# The minimum direct gaps of crystals of space group P4/mmm

Calculations with HSE06, run in Quantum ESPRESSO 7.5, supply the minimum direct gaps of the 11 crystals of space group P4/mmm in the table. The structures we use had previously been relaxed with a different method, r2SCAN. The mean atomic mass in the table follows from the formula and not from the calculations.

| crystal | minimum direct gap (eV) | mean atomic mass (u) |
|---|---|---|
| LiHf2AlO6 | 1.5 | 48.7 |
| KHf2AlO6 | 1.7 | 51.9 |
| BaZrAl2O6 | 3.5 | 37.9 |
| K2NiCl4 | 2.8 | 39.8 |
| Ca2ZrTiO6 | 3.6 | 31.5 |
| K2PtCl4 | 3.4 | 59.3 |
| Ba3ZrHf2O9 | 5.0 | 66.9 |
| K2PdCl4 | 3.0 | 46.6 |
| MgScNO | 2.0 | 24.8 |
| Ba2ZrTiO6 | 3.4 | 51.0 |
| BaHfAl2O6 | 4.0 | 46.6 |

LiHf2AlO6 has the smallest minimum direct gap of the set and Ba3ZrHf2O9 the largest, with 1.5 eV and 5.0 eV. In this set, the minimum direct gap does not follow the mean atomic mass in any recognizable way. Whether all of these crystals can be made is a question that calculations of this kind do not answer, and some of them exist only on paper.